### Table: elastic constant C33, elastic constant C12 and transverse speed of sound of crystals of space group P4/nmm

Here are elastic constant C33, elastic constant C12 and transverse speed of sound for 9 crystals of space group P4/nmm. None of these are measured. They were calculated with PET-OMat-S in UPET.

<table>
<tr><th>crystal</th><th>C33 (GPa)</th><th>C12 (GPa)</th><th>transverse speed of sound (km/s)</th></tr>
<tr><td>BaClF</td><td>58.01</td><td>23</td><td>2.033</td></tr>
<tr><td>TiCuW</td><td>286.27</td><td>153</td><td>2.688</td></tr>
<tr><td>NbRuN</td><td>434.10</td><td>264</td><td>3.986</td></tr>
<tr><td>CoPdGe</td><td>262.45</td><td>121</td><td>2.218</td></tr>
<tr><td>TaNbN</td><td>300.82</td><td>197</td><td>2.617</td></tr>
<tr><td>NaSrP</td><td>41.48</td><td>2</td><td>2.204</td></tr>
<tr><td>YMnAl</td><td>96.04</td><td>31</td><td>2.544</td></tr>
<tr><td>ThAsTe</td><td>111.51</td><td>45</td><td>2.060</td></tr>
<tr><td>TaVN</td><td>444.46</td><td>216</td><td>3.358</td></tr>
</table>

Compare transverse speed of sound and elastic constant C12. In most cases, the crystal with the higher transverse speed of sound also has the higher elastic constant C12. TiCuW and TaNbN are one exception. The transverse speed of sound of TiCuW is higher (2.688 km/s against 2.617 km/s). But its elastic constant C12 is lower (153 GPa against 197 GPa). The transverse speed of sound of CoPdGe is 2.218 km/s. For NaSrP, it is 2.204 km/s, nearly the same. But the elastic constant C12 values are 121 GPa and 2 GPa. The transverse speed of sound ranges from 2.033 km/s for BaClF to 3.986 km/s for NbRuN.